Calculations with MACE-MPA-0 in MACE provided the Young's modulus and lattice parameter a for the 12 crystals of space group P3 that contain nitrogen in the following table.

| crystal | Young's modulus (GPa) | a (Å) |
|---|---|---|
| Sc2AlGa3PN5 | 126.11 | 5.8936 |
| Zr2HfW3N6 | 156.60 | 5.1689 |
| Hf3W2MoN6 | 119.30 | 5.1679 |
| Hf3WMo2N6 | 120.58 | 5.1668 |
| ZrHf2W3N6 | 142.70 | 5.1540 |
| Ta3Nb2VN6 | 222.72 | 5.1179 |
| Ta2Nb3VN6 | 223.22 | 5.1129 |
| Ta4NbVN6 | 219.34 | 5.0841 |
| Ta2WN3 | 204.57 | 5.0692 |
| Ta2MoN3 | 188.16 | 5.0637 |
| Ta3NbV2N6 | 267.48 | 5.0594 |
| Ta2VN3 | 254.36 | 5.0473 |

Among these crystals, the largest lattice parameter a belongs to Sc2AlGa3PN5, at 5.8936 Å, and the smallest to Ta2VN3, at 5.0473 Å. On the whole, the lattice parameter a runs against the Young's modulus, with a higher Young's modulus usually accompanied by a smaller lattice parameter a. This does not hold for Ta3Nb2VN6 and Ta2MoN3. The Young's modulus of Ta3Nb2VN6 is higher (222.72 GPa against 188.16 GPa), while its lattice parameter a is larger (5.1179 Å against 5.0637 Å).